# Table of mean nearest-neighbour distance and effective electron mass: crystals that contain oxygen

This table holds the mean nearest-neighbour distance and effective electron mass of 14 crystals that contain oxygen. All values were computed in VASP at the MS-PBEl level.

| crystal | structure | mean nearest-neighbour distance (Å) | electron mass (mₑ) |
|---|---|---|---|
| CaGaAsO | P6_3mc | 2.14 | 0.123 |
| CaInAsO | P6_3mc | 2.31 | 0.132 |
| MgZn4O5 | I-4m2 | 1.99 | 0.203 |
| MgVO2 | C2/m | 2.11 | 0.387 |
| Li3Al2GaO6 | Cm | 1.79 | 0.405 |
| AgSiBO4 | I-4 | 1.64 | 0.496 |
| BaZrO3 | cubic perovskite | 2.29 | 0.517 |
| LiYO2 | P6_3/mmc | 1.91 | 0.519 |
| BaTiO3 | P4mm | 2.12 | 0.664 |
| Ba2ZrTiO6 | P4mm | 2.20 | 0.736 |
| Ba2ZrTiO6 | P4/mmm | 2.19 | 0.750 |
| SrMnTeO6 | P312 | 1.99 | 0.961 |
| Sc2TaNbO8 | Immm | 2.00 | 0.967 |
| Sr2AgAuO4 | C2/m | 2.18 | 1.236 |

In this table the mean nearest-neighbour distance and the effective electron mass show no clear relation. No crystal here has an effective electron mass above that of Sr2AgAuO4, which is 1.236 mₑ, and none has one below that of CaGaAsO, which is 0.123 mₑ.